The table lists the band gap, density and volume per atom of 13 crystals of two elements, calculated with r2SCAN+D3(BJ) in GPAW.

```
crystal  structure  band gap (eV)  density (g/cm³)  volume per atom (Å³)
CsBr     CsCl type           5.30             4.48                39.402
AlSb         I-4m2           0.00             5.43                22.755
BaI2          Pnma           3.76             5.10                42.438
KBr      rock salt           5.17             2.83                34.911
HgI2        Cmc2_1           2.12             6.31                39.877
HfCl3     P6_3/mcm           0.00             4.65                25.425
SnP            R3m           0.00             4.70                26.426
InSe         P-6m2           0.82             5.49                29.311
BeI2          Ibam           4.27             4.21                34.568
LaB6         Pm-3m           0.00             4.78                10.102
GaAg     CsCl type           0.00             8.73                16.899
TeSe2           C2           0.76             5.53                28.562
InAg     CsCl type           0.00             9.15                20.211
```

The volume per atom is largest for BaI2, at 42.438 Å³, and smallest for LaB6, at 10.102 Å³. Sorting by band gap shows a tendency: a larger band gap is usually paired with a larger volume per atom.

CsBr departs from the tendency relative to BaI2: a larger band gap (5.30 eV against 3.76 eV) with a smaller volume per atom (39.402 Å³ against 42.438 Å³). Another deviation occurs between KBr and HgI2. The band gap is larger for KBr (5.17 eV) than for HgI2 (2.12 eV), whereas the volume per atom is smaller for KBr (34.911 Å³) than for HgI2 (39.877 Å³). The 3 crystals that contain iodine have a mean volume per atom of 38.961 Å³. The others average 25.400 Å³.